# Distance to the site's neighbours, change in volume per atom and maximum gap near the Fermi level for a set of point defects in crystals that contain germanium

Each of the 7 point defects in crystals that contain germanium in the table was calculated with LDA using CP2K, and the columns give their distance to the site's neighbours, change in volume per atom and maximum gap near the Fermi level.

\begin{tabular}{lrrrrr}
\hline
crystal & crystal structure & defect & mean distance to neighbours (Å) & change in volume (\%) & max. gap near the Fermi level (eV) \\
\hline
Si3GeO8 & P2/m & 8.33\% B & 1.91 & 0.450 & 4.029 \\
ZnCu2GeS4 & Pmn2\_1 & In-doped, cell of 32 atoms & 2.43 & 1.785 & 0.569 \\
SiGe & P2\_1/m & 6.25\% Ga, −1.2\% biaxial strain in the (001) plane & 2.39 & 0.063 & 0.457 \\
SiGe3 & R3m & Al-doped, cell of 28 atoms & 2.43 & 0.833 & 0.330 \\
GeSb2Te3Se & Pm & I-doped, cell of 28 atoms & 3.01 & 2.369 & 0.305 \\
Si2Ge3Sn & I-4m2 & Bi-doped, cell of 30 atoms & 2.68 & 0.974 & 0.279 \\
Si3Ge7 & R3m & P-doped, cell of 30 atoms & 2.37 & -0.530 & 0.240 \\
\hline
\end{tabular}

There is a general tendency in the table for the change in volume per atom to be larger when the distance to the site's neighbours is larger. SiGe with 6.25% Ga and Si3GeO8 with 8.33% B go against this trend. SiGe with 6.25% Ga has the larger distance to the site's neighbours of the two (2.39 Å against 1.91 Å), yet its change in volume per atom, 0.063 %, is smaller than that of Si3GeO8 with 8.33% B, 0.450 %.

The distance to the site's neighbours ranges from 1.91 Å for Si3GeO8 with 8.33% B to 3.01 Å for I-doped GeSb2Te3Se. Although the distance to the site's neighbours is almost equal for In-doped ZnCu2GeS4 (2.43 Å) and SiGe with 6.25% Ga (2.39 Å), the change in volume per atom differs markedly, 1.785 % against 0.063 %.